### Results for point defects in crystals that contain magnesium: gap between filled and empty levels and defect formation energy

PBE calculations in Quantum ESPRESSO gave the gap between filled and empty levels and defect formation energy listed here for 7 point defects in crystals that contain magnesium.

| crystal | crystal structure | defect | gap between filled and empty levels (eV) | defect formation energy (eV) |
|---|---|---|---|---|
| MgHgF4 | Cmmm | Hg-on-Mg antisite, −0.8% biaxial strain in the (100) plane, cell of 24 atoms | 1.743 | 6.50 |
| MgCdTe2 | R3m | Mg-on-Cd antisite, cell of 28 atoms | 1.369 | −0.86 |
| MgZnCdO3 | P3m1 | Zn-on-Mg antisite, cell of 24 atoms | 0.558 | 2.81 |
| MgGeO3 | Cm | Mg vacancy (6-fold site), cell of 29 atoms | 0.048 | 6.98 |
| MgZnO2 | R3m | Zn vacancy, cell of 27 atoms | 0.000 | 5.61 |
| Mg2ZnO3 | C2/m | Zn vacancy, cell of 35 atoms | 0.000 | 4.82 |
| MgZn2HgS4 | P3m1 | Hg vacancy, cell of 31 atoms | 0.000 | 2.32 |

Of the crystals listed, the Mg vacancy in MgGeO3 had the highest defect formation energy, 6.98 eV, and the Mg-on-Cd antisite in MgCdTe2 the lowest defect formation energy, −0.86 eV. The gap between filled and empty levels and the defect formation energy did not follow each other in any clear way here.

All defects were treated as neutral, with energies referred to atoms exchanged with the pure elements.